The following table gathers 6 crystals of space group C2/m that contain sulfur, together with their maximum zone-centre phonon frequency without LO shift, minimum optical phonon frequency and band gap as calculated at the PBE+D3(BJ) level in VASP.

| crystal | max. phonon at Γ, no LO shift (cm⁻¹) | min. optical phonon at Γ (cm⁻¹) | band gap (eV) |
|---|---|---|---|
| Pt3Se4S2 | 311.0 | 99 | 0.000 |
| As2S3 | 340.2 | 62 | 0.851 |
| P2S3 | 447.8 | 59 | 0.000 |
| ZrHf4S10 | 333.7 | 50 | 0.797 |
| Sb4Te3S3 | 245.6 | -32 | 0.000 |
| AsPS3 | 436.5 | -51 | 0.532 |

Knowing the band gap of a crystal here tells you little about its maximum zone-centre phonon frequency without LO shift, since the two show no clear connection.

When you look through the phonon frequencies in the table, keep in mind that a negative value stands for an imaginary frequency, so any such value shows that the structure is not stable in this form.